### Table of volume per atom, density and shear modulus for crystals of three elements

Calculated values of volume per atom, density and shear modulus for 16 crystals of three elements follow. Method: PBEsol, program: VASP.

```
crystal          structure  volume per atom (Å³)  density (g/cm³)  shear modulus (GPa)
K2HBr               P4/mmm                 31.15            2.120                  8.8
KCaF3     cubic perovskite                 17.18            2.632                 26.7
Li3NbTe4             P-43m                 34.52            3.753                  2.8
Si4Ge3Sn             P-43m                 22.61            4.121                 50.4
Sc3Al2N5              C2/m                 10.11            4.253                161.6
Li2ZnGe              F-43m                 14.01            4.502                 44.0
Y2GaN3                P3m1                 15.72            5.099                 30.0
Mg2HgTe3              P3m1                 33.80            5.175                 12.3
Zr2AlSi2              Immm                 16.91            5.217                 84.9
InCuGe        half-Heusler                 19.56            7.103                  2.4
HfAlB4                Pmmm                  9.10            7.564                149.6
Ga3InN4             P4/mmm                 10.34            7.628                124.6
Zr2AlRu3             P-3m1                 15.67            9.051                 93.3
LiIn2Ir            Heusler                 16.74           10.631                 43.6
LaPtBi        half-Heusler                 26.94           11.157                 36.8
TaInNi2            Heusler                 14.18           12.091                 60.7
```

Where the volume per atom is larger, the shear modulus is usually lower. The trend breaks for Si4Ge3Sn and Y2GaN3. Although the volume per atom of Si4Ge3Sn is larger, at 22.61 Å³ against 15.72 Å³, its shear modulus of 50.4 GPa is higher than the 30.0 GPa of Y2GaN3. The 4 crystals that contain aluminium have a mean shear modulus of 122.3 GPa, the others one of 36.9 GPa.